### A table of ionisation energy, band gap and electron affinity for films with (001) faces

This table covers 16 films with (001) faces. For each, it gives the ionisation energy, band gap and electron affinity, calculated with PBE+D3(BJ) in VASP 6.6.1. The crystal structures were relaxed with PBE beforehand.

```
crystal         crystal structure                    film  ionisation energy (eV)  band gap (eV)  electron affinity (eV)
KF(001)                 rock salt                  16.3 Å                     6.0            5.2                   0.795
LiAlO2(001)              P4_12_12                   9.4 Å                     6.3            3.8                   2.487
GeSnO4(001)                  P2/c                   5.1 Å                     8.5            2.6                   5.862
CsGaS2(001)                  C2/c                   8.3 Å                     5.2            2.6                   2.648
MgSiO3(001)                  C2/m                  11.1 Å                     6.1            2.6                   3.512
SiGeO4(001)                  P2_1                  21.4 Å                     8.1            2.5                   5.523
SiO2(001)                  rutile                  12.1 Å                     6.7            2.4                   4.293
CsI3(001)                    Pnma                  15.7 Å                     6.1            1.9                   4.132
AlInO3(001)                  C2/m                   5.9 Å                     6.4            1.0                   5.406
BaAgO2(001)                     –  9 Å, Ba at the surface                     4.2            0.9                   3.336
ZnO(001)                rock salt                  10.8 Å                     5.2            0.7                   4.500
LiInO2(001)              I4_1/amd                   4.8 Å                     5.3            0.6                   4.646
BaMgAg2O4(001)                  –  9 Å, Mg at the surface                     5.1            0.6                   4.536
CdSb(001)                    Pbca                  13.1 Å                     4.4            0.4                   3.990
CdAs(001)                    Pbca                  12.2 Å                     4.5            0.4                   4.114
SrCaGe(001)                  Pnma                  18.4 Å                     2.5            0.1                   2.372
```

In most cases, a higher ionisation energy goes with a larger band gap. Compare SiGeO4(001) with KF(001). The ionisation energy of SiGeO4(001) is higher, at 8.1 eV against 6.0 eV. But its band gap is smaller, at 2.5 eV against 5.2 eV. Likewise, AlInO3(001) has a higher ionisation energy than CsGaS2(001) (6.4 eV vs. 5.2 eV) but a smaller band gap (1.0 eV vs. 2.6 eV). The band gap is largest for KF(001), at 5.2 eV, and smallest for SrCaGe(001), at 0.1 eV. KF(001) and CsI3(001) nearly match in ionisation energy: 6.0 eV against 6.1 eV. In band gap they do not: 5.2 eV against 1.9 eV.